Listed below are the formation energy, volume per atom and band gap of 16 crystals that contain iodine, as calculated with PBEsol in VASP.

| crystal | structure | formation energy (eV/atom) | volume per atom (Å³) | band gap (eV) |
|---|---|---|---|---|
| Rb4I3F | Pm-3m | -1.761 | 44.579 | 3.515 |
| Sr2PI | R-3m | -1.521 | 33.440 | 1.445 |
| Cs2Pb2I2BrCl3 | Pmmm | -1.379 | 40.757 | 1.313 |
| BaCaPI | Pmm2 | -1.161 | 44.189 | 0.505 |
| CsPbI3 | cubic perovskite | -1.155 | 49.103 | 1.204 |
| CsKPb2I6 | P4/mmm | -1.097 | 48.895 | 1.199 |
| Cs2GeSnI6 | P4/m | -1.067 | 42.870 | 0.163 |
| CsAg2IBrCl | Pmmn | -0.903 | 34.028 | 2.120 |
| NaPbI3 | cubic perovskite | -0.847 | 47.682 | 1.125 |
| Hf4Si4P2ICl | I4mm | -0.791 | 17.641 | 0.000 |
| Ca2MgCdI2N2 | Cmm2 | -0.756 | 25.454 | 0.636 |
| La2Cu2I | P-6m2 | -0.654 | 26.105 | 0.000 |
| InAgI2 | I4/mcm | -0.456 | 31.284 | 0.397 |
| Cd2P3I | C2/c | -0.283 | 23.355 | 1.059 |
| Hg2AsI | R3m | -0.129 | 33.416 | 0.000 |
| Ni3Sn2IN | R3m | -0.010 | 17.029 | 0.000 |

- Across the table, a higher formation energy mostly coincides with a smaller band gap.
- An exception to this tendency is provided by CsAg2IBrCl and BaCaPI: CsAg2IBrCl has the higher formation energy of the two (-0.903 eV/atom against -1.161 eV/atom), yet its band gap (2.120 eV) is larger than that of BaCaPI (0.505 eV).
- In the comparison of Cd2P3I with Cs2GeSnI6, a similar deviation is observed. The higher formation energy is found for Cd2P3I, with -0.283 eV/atom against -1.067 eV/atom, while the band gap of Cd2P3I, 1.059 eV, is larger than the 0.163 eV calculated for Cs2GeSnI6.
- The highest formation energy in the table is found for Ni3Sn2IN (-0.010 eV/atom), and the lowest formation energy for Rb4I3F (-1.761 eV/atom).

With PBEsol, band gaps are in general underestimated relative to measured values.